Here are mean nearest-neighbour distance, effective hole mass, density and effective electron mass for 14 crystals of three elements. Every value was calculated with SCAN, using VASP.

| crystal | mean nearest-neighbour distance (Å) | hole mass (mₑ) | density (g/cm³) | electron mass (mₑ) |
|---|---|---|---|---|
| RbPbBr3 (cubic perovskite) | 3.19 | 0.16 | 4.320 | 0.21 |
| Ca4Te3S (Pm-3m) | 3.11 | 0.37 | 3.950 | 0.37 |
| KPbBr3 (Pnma) | 3.07 | 1.85 | 4.890 | 0.66 |
| CdPbS2 (R3m) | 2.63 | 0.91 | 5.396 | 0.72 |
| Al3BSb4 (P-4m2) | 2.56 | 0.16 | 4.544 | 0.13 |
| Al2GaAs3 (I-4m2) | 2.45 | 0.21 | 4.231 | 0.12 |
| NaNbN2 (R-3m) | 2.21 | 0.31 | 4.989 | 0.59 |
| ScAlN2 (P4/mmm) | 2.15 | 0.32 | 4.138 | 0.28 |
| LaAlO3 (R-3c) | 2.02 | 1.63 | 6.552 | 0.72 |
| MgCr2O4 (spinel) | 1.98 | 2.63 | 4.396 | 1.03 |
| InCuO2 (P6_3/mmc) | 1.92 | 2.83 | 6.387 | 0.50 |
| TaNbO5 (Pmn2_1) | 1.86 | 2.20 | 6.063 | 0.63 |
| Al3BN4 (Cm) | 1.73 | 0.81 | 3.318 | 0.44 |
| AlHO2 (Pa-3) | 1.37 | 1.12 | 3.733 | 0.38 |

For the 5 entries that contain oxygen, the mean effective hole mass comes to 2.08 mₑ. The remaining crystals average 0.57 mₑ. By and large, the effective electron mass is larger for crystals whose effective hole mass is larger. Against the tendency, InCuO2 and CdPbS2 stand the other way round in effective electron mass: InCuO2 has the larger effective hole mass (2.83 mₑ vs. 0.91 mₑ), but an effective electron mass of 0.50 mₑ, which is smaller than 0.72 mₑ.